# Crystals of space group P-6m2: calculated volume per atom and density

The volume per atom and density of 7 crystals of space group P-6m2 were calculated with PET-OMAD-S, using UPET 0.3.1, and are collected in the table.

| crystal | volume per atom (Å³) | density (g/cm³) |
|---|---|---|
| ZrTaNb2N4 | 10.736 | 9.9 |
| Ta2Nb2CN3 | 10.760 | 11.6 |
| LiMg | 21.369 | 1.2 |
| CaCdAsCl | 27.808 | 3.9 |
| CuRu3 | 13.034 | 11.7 |
| MgCdSe2 | 25.763 | 4.7 |
| LaYSc2O6 | 14.170 | 4.8 |

With 11.7 g/cm³, CuRu3 shows the highest density of the crystals listed, whereas LiMg shows the lowest density, 1.2 g/cm³. Across the table, density and volume per atom tend to run in opposite directions: crystals with a higher density mostly have a smaller volume per atom. The tendency does not hold for CuRu3 relative to ZrTaNb2N4: with 11.7 g/cm³ against 9.9 g/cm³, CuRu3 has the higher density, but its volume per atom of 13.034 Å³ is larger than that of ZrTaNb2N4, 10.736 Å³. The mean atomic mass is 91.69 u for CuRu3 and 64.25 u for ZrTaNb2N4. This difference outweighs the larger volume per atom of CuRu3, which is why CuRu3 is the denser crystal.